Calculated formation energy, density of states near the Fermi level and lattice parameter a of crystals of space group P-62m that contain ruthenium

Calculations with PBE in Quantum ESPRESSO gave the formation energy, density of states near the Fermi level and lattice parameter a of 7 crystals of space group P-62m that contain ruthenium, which are listed in the table.

| crystal | formation energy (eV/atom) | DOS within 0.2 eV of the Fermi level (states/eV per atom) | a (Å) |
|---|---|---|---|
| CoRu2 | 0.12 | 1.25 | 4.59 |
| NiRu2 | 0.11 | 1.21 | 4.62 |
| PtRu2 | 0.06 | 1.20 | 4.76 |
| PdRuSi | -0.39 | 0.87 | 6.29 |
| ZrRuC | -0.32 | 0.50 | 6.32 |
| ScRuP | -1.20 | 0.33 | 6.56 |
| LiRuP | -0.63 | 0.28 | 6.33 |

The largest lattice parameter a in the table belonged to ScRuP (6.56 Å), the smallest to CoRu2 (4.59 Å). The density of states near the Fermi level mostly fell as the lattice parameter a rose across the table.

An exception appeared between ScRuP and LiRuP. The lattice parameter a was 6.56 Å for ScRuP and 6.33 Å for LiRuP, but the density of states near the Fermi level was 0.33 states/eV per atom and 0.28 states/eV per atom, so the density of states near the Fermi level of ScRuP was higher. With an almost equal lattice parameter a, at 6.29 Å and 6.33 Å, PdRuSi and LiRuP still differed in the density of states near the Fermi level, at 0.87 states/eV per atom and 0.28 states/eV per atom.